## A computational survey of bulk modulus, Young's modulus, formation energy and volume per atom in crystals of space group R3m

This table lists 9 crystals of space group R3m together with their bulk modulus, Young's modulus, formation energy and volume per atom, each computed with MACE-MPA-0 as implemented in MACE 0.3.16.

| crystal | bulk modulus (GPa) | Young's modulus (GPa) | formation energy (eV/atom) | volume per atom (Å³) |
|---|---|---|---|---|
| SrCaBrCl3 | 34 | 25.64 | -2.45 | 28.78 |
| GeSb7 | 35 | 28.25 | 0.05 | 31.31 |
| BiSb6As | 33 | 33.33 | 0.01 | 31.92 |
| Al3InSb3N | 63 | 46.64 | -0.17 | 24.76 |
| Al2Ga2InSb5 | 48 | 59.59 | -0.15 | 31.02 |
| Al3Ga2Sb4As | 53 | 67.11 | -0.20 | 28.50 |
| InB4Sb5 | 84 | 74.33 | 0.35 | 21.17 |
| AlGaIn5N7 | 124 | 140.05 | -0.17 | 14.67 |
| SrNb3C6 | 158 | 144.03 | 0.09 | 12.73 |

Across the table, the bulk modulus spans from 33 GPa in BiSb6As up to 158 GPa in SrNb3C6. In broad terms, the bulk modulus tends to be lower where the volume per atom is larger. One exception is GeSb7 relative to SrCaBrCl3. The volume per atom is 31.31 Å³ for GeSb7 and 28.78 Å³ for SrCaBrCl3, but the bulk modulus of GeSb7, 35 GPa, is higher than the 34 GPa of SrCaBrCl3.